## The interlayer binding energy, layer spacing and mean nearest-neighbour distance of sheets that contain sulfur

The table lists 7 sheets that contain sulfur with their interlayer binding energy, layer spacing and mean nearest-neighbour distance. All values were calculated with SevenNet-l3i5+D3(BJ) in SevenNet.

| crystal | form | binding energy of the two layers (J/m²) | layer spacing (Å) | mean nearest-neighbour distance (Å) |
|---|---|---|---|---|
| InS | parallel, S over S | 0.1804 | 8.7118 | 2.533 |
| Al2SeS | parallel, Se over S | 0.1458 | 8.5304 | 2.388 |
| Ga2SeS | turned 180°, Se over S | 0.2103 | 8.2947 | 2.411 |
| MoSeS | turned 180°, S over Se | 0.4030 | 6.5613 | 2.449 |
| GeSeS | turned 180°, Se over S | 0.2248 | 6.4078 | 2.477 |
| WS2 | turned 180°, S over W | 0.5308 | 6.0009 | 2.411 |
| SnS2 | parallel, S over Sn | 0.3157 | 5.9118 | 2.580 |

- The interlayer binding energy is highest for WS2 (0.5308 J/m²) and lowest for Al2SeS (0.1458 J/m²).
- As a tendency, the layer spacing is smaller in crystals whose interlayer binding energy is higher.
- InS and Al2SeS go against this. InS has a higher interlayer binding energy (0.1804 J/m² against 0.1458 J/m²), yet its layer spacing is larger (8.7118 Å against 8.5304 Å).